Here are the calculated elastic constant C44 and lattice parameter c of 15 crystals of space group R-3c that contain oxygen. Method: PET-OMAD-S, run in UPET 0.3.1.

| crystal | C44 (GPa) | c (Å) |
|---|---|---|
| Rh2O3 | 146.89 | 13.82 |
| Al2O3 | 144.04 | 13.02 |
| AlBO3 | 101.19 | 13.72 |
| Ga2O3 | 78.08 | 13.45 |
| GaBO3 | 74.69 | 14.20 |
| ScBO3 | 72.39 | 15.20 |
| InBO3 | 67.19 | 15.45 |
| In2O3 | 61.07 | 14.55 |
| MgCO3 | 57.26 | 14.91 |
| Ti2O3 | 55.10 | 13.88 |
| ZnCO3 | 43.00 | 14.90 |
| CdCO3 | 35.90 | 16.11 |
| LuBO3 | 26.22 | 16.72 |
| LiNO3 | 21.97 | 14.93 |
| NaNO3 | 16.40 | 16.47 |

- Crystals with a larger lattice parameter c mostly have a lower elastic constant C44.
- ScBO3 is an exception. Its lattice parameter c is larger than that of Ti2O3 (15.20 Å against 13.88 Å), but its elastic constant C44 is higher (72.39 GPa against 55.10 GPa).
- Rh2O3 has the highest elastic constant C44, at 146.89 GPa. NaNO3 has the lowest elastic constant C44, at 16.40 GPa.